This table gives the minimum direct gaps of 11 crystals that contain aluminium. The values come from G0W0@LDA calculations run in ABINIT 10.8.3. Before these calculations, all structures were relaxed with r2SCAN. The mean atomic mass is not a result of the calculations. It follows from the formula.

| crystal | structure | minimum direct gap (eV) | mean atomic mass (u) |
|---|---|---|---|
| AlN | wurtzite | 5.92 | 20 |
| GaAl3N4 | P3m1 | 4.88 | 26 |
| GaAlN2 | P3m1 | 4.36 | 31 |
| AlCuF4 | P-43m | 4.21 | 28 |
| AlP | zinc blende | 3.97 | 29 |
| LiAlS2 | P6_3/mmc | 3.66 | 25 |
| AlP | wurtzite | 3.22 | 29 |
| AlAuS2 | P6_3/mmc | 2.72 | 72 |
| GaAlP2 | P-4m2 | 2.42 | 40 |
| InAlN2 | P3m1 | 2.01 | 42 |
| SrAlGeH | P3m1 | 1.62 | 47 |

Crystals with a higher mean atomic mass mostly have a smaller minimum direct gap. This is a tendency, and exceptions occur. Against the trend, the minimum direct gap of GaAlN2 is larger than that of LiAlS2, at 4.36 eV against 3.66 eV. This holds although the mean atomic mass of GaAlN2 is higher, at 31 u against 25 u. The largest value of the minimum direct gap is 5.92 eV, for AlN. The smallest is 1.62 eV, for SrAlGeH.